## A table of crystals of three elements with their volume per atom and density of states near the Fermi level

For this exercise, the volume per atom and density of states near the Fermi level of 13 crystals of three elements were calculated with PBEsol, using CP2K, and collected in the table below.

| crystal | structure | volume per atom (Å³) | DOS within 0.2 eV of the Fermi level (states/eV per atom) |
|---|---|---|---|
| ScNbSn4 | I422 | 23.91 | 0.736 |
| YZrPt2 | Amm2 | 19.96 | 0.680 |
| Zr2NbN3 | P-6 | 12.39 | 0.624 |
| ScInPd2 | Heusler | 17.16 | 0.492 |
| HfTaAl4 | F-43m | 16.31 | 0.463 |
| MnZnNi2 | Pmmm | 11.67 | 0.418 |
| NbRhIr2 | P4/mmm | 14.53 | 0.415 |
| Ta4CN3 | Cmmm | 10.53 | 0.331 |
| SrPtGe3 | I4mm | 20.80 | 0.312 |
| Cu3PTe4 | I-42m | 25.87 | 0.300 |
| NiPtGe | Amm2 | 13.75 | 0.273 |
| LiGa2Pt | Heusler | 14.23 | 0.228 |
| LiCdPd2 | Heusler | 15.22 | 0.184 |

Comparing the columns for density of states near the Fermi level and volume per atom revealed no clear tendency in either direction.